The static permittivity and minimum direct gap given here for 7 crystals that contain scandium are results of PBE calculations carried out with the unnamed plane-wave code. Mean atomic masses are taken from the chemical formula and are not results of the calculations.

| crystal | structure | mean atomic mass (u) | static relative permittivity | minimum direct gap (eV) |
|---|---|---|---|---|
| Sc2AlN3 | C2/m | 26.5 | 45 | 0.5 |
| Sc4AlGaN6 | C2 | 30.0 | 51 | 1.5 |
| Sc3AlGaN5 | R3m | 30.2 | 44 | 1.6 |
| Sc2GaN3 | Immm | 33.6 | 122 | 1.7 |
| Sc4In3N7 | C2/m | 44.5 | 50 | 1.7 |
| ScInN2 | C2 | 46.9 | 53 | 1.8 |
| Sc2HgS4 | P-42m | 59.8 | 13 | 1.6 |

Among the crystals listed, the minimum direct gap is largest for ScInN2 at 1.8 eV and smallest for Sc2AlN3 at 0.5 eV. The mean atomic mass mostly increases along with the minimum direct gap. An exception is Sc2GaN3: its minimum direct gap is larger than that of Sc2HgS4 (1.7 eV against 1.6 eV), yet its mean atomic mass is lower (33.6 u against 59.8 u). A mean minimum direct gap of 1.2 eV is found for the 3 crystals that contain aluminium, compared with 1.7 eV for the rest.